The minimum direct gaps given here for 11 crystals that contain sulfur are calculated values (LDA, GPAW 26.7.0). Atomic positions and cell parameters were taken from earlier relaxations with HSE06. The mean atomic mass is not a calculated result but follows directly from the chemical formula.

| crystal | minimum direct gap (eV) | mean atomic mass (u) |
|---|---|---|
| ZnS (wurtzite) | 1.90 | 48.7 |
| Mg4Te3S (Cm) | 1.71 | 64.0 |
| In2S3 (Cc) | 1.46 | 65.2 |
| Cu2GePbSe2S2 (C2) | 1.21 | 78.6 |
| AlAgS2 (P3m1) | 1.69 | 49.7 |
| Bi2SO2 (Pnnm) | 1.13 | 96.4 |
| GaCd2AgS4 (I-42m) | 0.74 | 66.3 |
| ZnS (P6_3mc) | 1.84 | 48.7 |
| CaS (P6_3/mmc) | 2.79 | 36.1 |
| ZnAg2SiS4 (I-4) | 1.55 | 54.7 |
| GaCd2AuS4 (I-42m) | 0.17 | 77.5 |

CaS has the largest minimum direct gap of all entries, 2.79 eV, while GaCd2AuS4 has the smallest minimum direct gap, 0.17 eV. A larger minimum direct gap is mostly accompanied by a lower mean atomic mass in this table. Although the minimum direct gap of Cu2GePbSe2S2 (1.21 eV) is larger than that of GaCd2AgS4 (0.74 eV), the mean atomic mass of Cu2GePbSe2S2 (78.6 u) is higher than that of GaCd2AgS4 (66.3 u). A further exception is Bi2SO2: its minimum direct gap of 1.13 eV is larger than that of GaCd2AuS4 (0.17 eV), yet its mean atomic mass of 96.4 u is higher than that of GaCd2AuS4 (77.5 u).